## Calculated density of states near the Fermi level and work function of films with (010) faces

The calculations used r2SCAN in VASP and cover 9 films with (010) faces. For each, the table gives the density of states near the Fermi level and work function. The crystal structures had been relaxed beforehand with a different method, PBEsol.

```
crystal          crystal structure    film  DOS within 0.2 eV of the Fermi level (states/eV per atom)  work function (eV)
PdPtSi(010)                   Amm2  14.9 Å                                                        0.2                4.70
Si2Ge3C(010)                    Cm   5.4 Å                                                        0.4                5.05
HfTiN2(010)                   C2/m  13.9 Å                                                        0.4                2.94
Ni2SiGe(010)                P2_1/m   3.4 Å                                                        0.6                4.69
ZrPtSi2(010)                Pmc2_1  13.8 Å                                                        0.6                3.00
Fe3Co(010)                    Immm   4.0 Å                                                        0.7                4.81
Zr2HfTiN2(010)                Amm2   3.8 Å                                                        0.9                3.48
ZrHfCo4Si4(010)               C2/m   7.4 Å                                                        0.9                4.58
Ni3Te2(010)                 P2_1/m   7.5 Å                                                        0.9                4.74
```

In this table, the work function and the density of states near the Fermi level show no clear relation. For the 3 crystals that contain hafnium, the mean work function is 3.67 eV. The remaining crystals average 4.50 eV. With work function values of 4.69 eV and 4.74 eV, Ni2SiGe(010) and Ni3Te2(010) are close in work function. Their density of states near the Fermi level values, 0.6 states/eV per atom and 0.9 states/eV per atom, are clearly apart.